Chlorine-doped crystals that contain oxygen, calculated distance to the site's neighbours and change in volume per atom

This page collects calculated distance to the site's neighbours and change in volume per atom for 11 chlorine-doped crystals that contain oxygen. The calculations used PBE in VASP 6.6.1.

```
crystal   crystal structure                      defect  mean distance to neighbours (Å)  change in volume (%)
In2CO                  P3m1  Cl-doped, cell of 36 atoms                             2.72                  3.70
Ti3VO8                   Pm  Cl-doped, cell of 24 atoms                             2.41                  0.49
PtIrO4              P-42_1m  Cl-doped, cell of 24 atoms                             2.23                  4.68
ZrTiO4               Pmc2_1  Cl-doped, cell of 24 atoms                             2.58                 -0.77
CeO2               fluorite  Cl-doped, cell of 24 atoms                             2.58                  5.60
Mg2Zn3O5                R3m  Cl-doped, cell of 30 atoms                             2.46                  4.94
ZrP2O7                 Pa-3  Cl-doped, cell of 40 atoms                             2.21                  0.79
MgZnO2                 P3m1  Cl-doped, cell of 48 atoms                             2.46                  3.62
Zn3Cd2O5                 Cm  Cl-doped, cell of 30 atoms                             2.56                  3.87
CdO               rock salt  Cl-doped, cell of 32 atoms                             2.62                  4.07
SnO2               P4_2/mnm  Cl-doped, cell of 24 atoms                             2.50                  6.64
```

Of all entries, Cl-doped In2CO has the largest distance to the site's neighbours, 2.72 Å. Cl-doped ZrP2O7 has the smallest one, 2.21 Å. In these crystals, distance to the site's neighbours and change in volume per atom do not appear to be related in any clear way. The distance to the site's neighbours of Cl-doped PtIrO4 (2.23 Å) is close to that of Cl-doped ZrP2O7 (2.21 Å). The change in volume per atom, however, is 4.68 % for Cl-doped PtIrO4 and 0.79 % for Cl-doped ZrP2O7.